Below are mean nearest-neighbour distance, work function, surface energy and density of states near the Fermi level for 14 films with (110) faces that contain ruthenium. These are calculated values, obtained with r2SCAN in the unnamed plane-wave code.

```
crystal        crystal structure    film  mean nearest-neighbour distance (Å)  work function (eV)  surface energy (J/m²)  DOS within 0.2 eV of the Fermi level (states/eV per atom)
Ta5RuW4(110)              P4/mmm   9.0 Å                                2.704                4.79                    3.1                                                        0.8
Ru(110)                      fcc  12.0 Å                                2.590                4.38                    2.9                                                        1.1
Ti5Ru4W(110)              P4/mmm   8.6 Å                                2.593                4.63                    2.8                                                        0.8
TiRu2Si(110)             Heusler   6.3 Å                                2.524                4.40                    2.7                                                        0.6
TiAlRu2(110)              P4/mmm   8.5 Å                                2.574                4.59                    2.6                                                        0.6
Al5Co4Ru(110)             P4/mmm   8.1 Å                                2.425                4.86                    2.4                                                        0.7
Al2CoRu(110)              P4/mmm  10.3 Å                                2.473                4.80                    2.4                                                        0.7
VRu(110)               CsCl type   4.2 Å                                2.471                4.71                    2.4                                                        1.0
Al2NiRu(110)              P4/mmm   4.2 Å                                2.458                4.83                    2.3                                                        0.7
ZrRu(110)              CsCl type   4.6 Å                                2.644                4.05                    2.1                                                        0.6
Al3CuRu2(110)             P4/mmm   8.6 Å                                2.521                4.77                    2.1                                                        0.4
Sc3AuRu2(110)             P4/mmm   9.2 Å                                2.710                4.03                    1.9                                                        0.6
Al2CuRu(110)              P4/mmm   6.4 Å                                2.553                4.78                    1.8                                                        0.4
RuO2(110)                   Pa-3   3.4 Å                                1.871                5.33                    1.6                                                        0.8
```

Of all crystals listed, Sc3AuRu2(110) has the largest mean nearest-neighbour distance (2.710 Å) and RuO2(110) the smallest (1.871 Å). The mean nearest-neighbour distance and the work function tend to move in opposite directions in this table. Ta5RuW4(110) and TiRu2Si(110) go against this tendency. Ta5RuW4(110) has the larger mean nearest-neighbour distance of the two (2.704 Å against 2.524 Å). Yet its work function is larger: 4.79 eV against 4.40 eV.